## Calculated volume per atom and net spin moment per atom of crystals that contain iron

For 13 crystals that contain iron, the volume per atom and net spin moment per atom were calculated with PBE, using Quantum ESPRESSO. The results are collected in the following table.

| crystal | structure | volume per atom (Å³) | net moment per atom (μB) |
|---|---|---|---|
| Fe4Co | R-3m | 11.6 | 2.39 |
| FeRh | CsCl type | 13.6 | 2.13 |
| MnFe2CoNi8 | P4/mmm | 11.2 | 1.31 |
| FeO | P4_2/mmc | 10.2 | 1.10 |
| ScFeO3 | R32 | 11.3 | 1.00 |
| Li2MnFeAs2O8 | Pmc2_1 | 11.8 | 0.65 |
| CrFeCo2P2 | P-62m | 11.0 | 0.58 |
| Rb2LiFeF6 | P-3m1 | 16.4 | 0.50 |
| Cs2TlFeF6 | Fm-3m | 20.7 | 0.50 |
| V2FeAuO7 | C2 | 13.3 | 0.45 |
| FeNiP | P-62m | 11.0 | 0.43 |
| VFe | CsCl type | 12.0 | 0.39 |
| TiFe2BiO6 | R3 | 11.8 | 0.01 |

The largest volume per atom in the table was that of Cs2TlFeF6, 20.7 Å³, and the smallest was that of FeO, 10.2 Å³. In this table, knowing the net spin moment per atom of a crystal said little about its volume per atom.